Crystals of space group C2/m: formation energy and mean nearest-neighbour distance

The table lists the formation energy and mean nearest-neighbour distance of 17 crystals of space group C2/m, calculated with PBEsol in the unnamed code.

| crystal | formation energy (eV/atom) | mean nearest-neighbour distance (Å) |
|---|---|---|
| In2Te | -0.16 | 3.0436 |
| InAg | 0.01 | 2.8674 |
| VAg4 | 0.24 | 2.8192 |
| TiAl | -0.36 | 2.7412 |
| Zn6Te5Se | -0.19 | 2.7180 |
| Rh2Ru5 | 0.06 | 2.6434 |
| NbAs2 | -0.59 | 2.5960 |
| AlGaNi4Re2 | -0.02 | 2.4952 |
| CoNiRuGe6 | -0.18 | 2.4415 |
| Hf6C5 | -0.97 | 2.2313 |
| Ta5Cr2WN8 | -0.90 | 2.1415 |
| TiMo3N4 | -0.91 | 2.1308 |
| HfTi3N4 | -1.89 | 2.1000 |
| Ti4Mo3N7 | -1.28 | 2.0763 |
| Sc4BN5 | -1.28 | 2.0649 |
| V3CN2 | -0.97 | 2.0184 |
| Li2VO2F | -2.51 | 1.9840 |

The formation energy is highest for VAg4 and lowest for Li2VO2F. A larger mean nearest-neighbour distance generally goes with a higher formation energy, although not in every case. The tendency does not hold for TiAl and AlGaNi4Re2. Although TiAl has a larger mean nearest-neighbour distance, 2.7412 Å compared with 2.4952 Å, its formation energy of -0.36 eV/atom is lower than the -0.02 eV/atom of AlGaNi4Re2. With mean nearest-neighbour distance values of 2.0184 Å and 1.9840 Å, V3CN2 and Li2VO2F are close in mean nearest-neighbour distance. Their formation energy values, -0.97 eV/atom and -2.51 eV/atom, are clearly apart. The mean formation energy is -1.21 eV/atom among the 6 crystals that contain nitrogen and -0.42 eV/atom among the others.